**Crystals that contain hydrogen and their calculated exciton binding energy and energy of the first bright exciton**

The following table contains exciton binding energy and energy of the first bright exciton for 7 crystals that contain hydrogen. The values were calculated with VASP at the HSE06+BSE level. The crystal structures were relaxed beforehand with rVV10.

```
crystal,binding energy of the lowest direct exciton (eV),first bright exciton (eV)
H3CF (P2_1/c),3.57,7.5
H3CCl (P2_1/c),2.46,6.0
H4SeCN2 (P2_12_12),1.63,3.3
H4CN2O (P2_12_12),2.93,5.0
H4CSN2 (P2_12_12),2.05,3.8
H3CI (P2_1/c),1.40,3.2
PbH9C3I (P2_1/m),0.87,3.2
```

The energy of the first bright exciton is mostly higher where the exciton binding energy is larger. An exception is formed by H4CN2O and H3CCl: the exciton binding energy of H4CN2O (2.93 eV) is larger than that of H3CCl (2.46 eV), yet its energy of the first bright exciton (5.0 eV) is lower than that of H3CCl (6.0 eV).